# Computed density and lattice parameter a for crystals of space group P3m1 that contain tin

The density and lattice parameter a in this table came from r2SCAN+SOC calculations run in the unnamed code, one for each of the 10 crystals of space group P3m1 that contain tin.

```
crystal,density (g/cm³),a (Å)
Si2SnPb5,7.219,4.5862
AgAuPdSn2,10.488,4.5366
InAu2SnSb,10.246,4.4556
CuAuPdSn2,10.684,4.4137
CdHgSnSe3,5.815,4.3383
Si2Ge5Sn,4.760,4.0368
Si11Sn,2.788,3.9110
Si2Ge2SnC,4.724,3.7998
Si5SnC6,4.080,3.1595
Si2SnC5,4.452,3.0969
```

Si2SnPb5 stood out with the largest lattice parameter a of the set, 4.5862 Å, and Si2SnC5 with the smallest lattice parameter a, 3.0969 Å. There was a rough trend: a higher density tended to come with a larger lattice parameter a. One exception was CuAuPdSn2 against Si2SnPb5. CuAuPdSn2 had the higher density (10.684 g/cm³ against 7.219 g/cm³), yet its lattice parameter a was smaller, 4.4137 Å against 4.5862 Å. Averaged over the 3 crystals that contain carbon, the lattice parameter a came to 3.3521 Å, and over the rest to 4.3255 Å.